## Change in volume per atom, substitution energy and distance to the site's neighbours in a set of point defects in crystals that contain selenium

The table below lists change in volume per atom, substitution energy and distance to the site's neighbours for 10 point defects in crystals that contain selenium, all calculated with PBEsol in VASP.

| crystal | crystal structure | defect | change in volume (%) | substitution energy (eV) | mean distance to neighbours (Å) |
|---|---|---|---|---|---|
| Cd4SeS3 | P3m1 | N-doped, cell of 32 atoms | -2.93 | 3.61 | 2.18 |
| InCuSe2 | I-42d | Al-doped, cell of 32 atoms | -1.61 | -0.68 | 2.44 |
| FeSe2 | Pnnm | S-doped, cell of 24 atoms | -1.14 | -0.20 | 2.33 |
| Mg3Te2Se | Imm2 | Li-doped, cell of 30 atoms | -0.98 | 1.20 | 2.67 |
| Pb3Se2S | I4/mmm | As-doped, cell of 30 atoms | -0.91 | 1.60 | 2.95 |
| PbSe | rock salt | S-doped, cell of 32 atoms | -0.60 | 0.03 | 3.00 |
| Mg2SeS | R3m | Cd-doped, cell of 28 atoms | 0.60 | 1.48 | 2.57 |
| Zn2TeSe | P3m1 | I-doped, cell of 36 atoms | 1.49 | 0.79 | 2.81 |
| CdHg2Te2Se | P3m1 | Cl-doped, cell of 24 atoms | 1.88 | -0.15 | 2.96 |
| ZnCd4Se2S3 | R3m | Cl-doped, cell of 30 atoms | 2.11 | 0.58 | 2.76 |

Of all entries, S-doped PbSe shows the largest distance to the site's neighbours, 3.00 Å, and N-doped Cd4SeS3 the smallest, 2.18 Å. By and large, the change in volume per atom is larger for crystals whose distance to the site's neighbours is larger.

S-doped PbSe goes against this: its distance to the site's neighbours is larger than that of Cl-doped ZnCd4Se2S3 (3.00 Å against 2.76 Å), yet its change in volume per atom is smaller, -0.60 % against 2.11 %. As-doped Pb3Se2S and Cd-doped Mg2SeS break the pattern as well. The distance to the site's neighbours of As-doped Pb3Se2S is larger, at 2.95 Å compared with 2.57 Å, but its change in volume per atom (-0.91 %) is smaller than that of Cd-doped Mg2SeS (0.60 %).

Each defect is neutral, and the energies assume atoms are exchanged with the pure elements.